## Table of formation energy and volume per atom for crystals of space group P-6

We calculate the formation energy and volume per atom of 7 crystals of space group P-6 with rev-vdW-DF2, using CP2K, and collect the results in the table below.

```
crystal   formation energy (eV/atom)  volume per atom (Å³)
Pt6Si2Ge                     -0.4665                 15.15
Ge3Sn3N8                      0.2027                 14.69
Si3Ge3N8                     -0.6045                 11.60
TaNbN2                       -1.4494                 11.40
TaWN2                        -0.8843                 11.08
TiTaN2                       -1.5904                 10.91
TaVN2                        -1.3403                 10.34
```

For volume per atom, the values run between 10.34 Å³ for TaVN2 and 15.15 Å³ for Pt6Si2Ge. As a rule, where the volume per atom is larger, the formation energy is higher too. Compare Pt6Si2Ge with Ge3Sn3N8: Pt6Si2Ge has the larger volume per atom, 15.15 Å³ against 14.69 Å³, while its formation energy of -0.4665 eV/atom is lower than the 0.2027 eV/atom of Ge3Sn3N8. A mean volume per atom of 13.81 Å³ holds for the 3 crystals that contain germanium, against 10.93 Å³ for the remaining ones.